The data set contains 12 crystals of three elements. For each, the minimum optical phonon frequency and density were calculated with MACE-MPA-0, using MACE 0.3.16.

| crystal | min. optical phonon at Γ (cm⁻¹) | density (g/cm³) |
|---|---|---|
| Si2N2O (Cmc2_1) | 164.9 | 2.7 |
| YRh2Si2 (I4/mmm) | 125.5 | 7.0 |
| Ti2CN4 (P-3m1) | 106.0 | 3.6 |
| Ni2PdPt (P4mm) | 94.3 | 13.0 |
| Co3Cu2Ru (Pmmm) | 78.3 | 9.5 |
| K2PdF4 (I4/mmm) | 72.8 | 3.5 |
| VAgS3 (R3c) | 58.6 | 4.5 |
| Sc2TlP3 (P-6m2) | 58.2 | 5.1 |
| Cd2Ni3Sn2 (C2/m) | 57.3 | 8.3 |
| Lu2ZnS4 (spinel) | 48.0 | 5.7 |
| Y4Bi3Sb (Pm-3m) | 45.4 | 7.3 |
| AlPN2 (R3m) | -421.9 | 3.3 |

Of the crystals listed, Si2N2O has the highest minimum optical phonon frequency (164.9 cm⁻¹) and AlPN2 the lowest (-421.9 cm⁻¹). The density does not follow the minimum optical phonon frequency in any evident way within this set.

Negative entries in the phonon frequency table stand for imaginary frequencies. Where these occur, the structure is not stable in this form.